Let me start with what is in the table: 10 crystals of two elements and their density and maximum zone-centre phonon frequency without LO shift, each value from a tblite calculation with GFN1-xTB.

| crystal | structure | density (g/cm³) | max. phonon at Γ, no LO shift (cm⁻¹) |
|---|---|---|---|
| AlW6 | Fmmm | 16.0 | 282 |
| Ag2I3 | R-3c | 6.1 | 148 |
| GeC | zinc blende | 5.7 | 600 |
| Ge7Sn5 | P3 | 5.6 | 248 |
| Ge5Sn | P-62m | 5.3 | 238 |
| Ge4C | Imma | 5.2 | 514 |
| SiSn | P-6m2 | 4.4 | 477 |
| SiGe3 | P-6m2 | 4.3 | 371 |
| SiGe | P1 | 4.0 | 369 |
| CuCl | wurtzite | 3.9 | 256 |

There is no obvious connection in this table between the maximum zone-centre phonon frequency without LO shift of a crystal and its density. If we look down the density column, AlW6 has the highest density, 16.0 g/cm³, while CuCl has the lowest density, 3.9 g/cm³.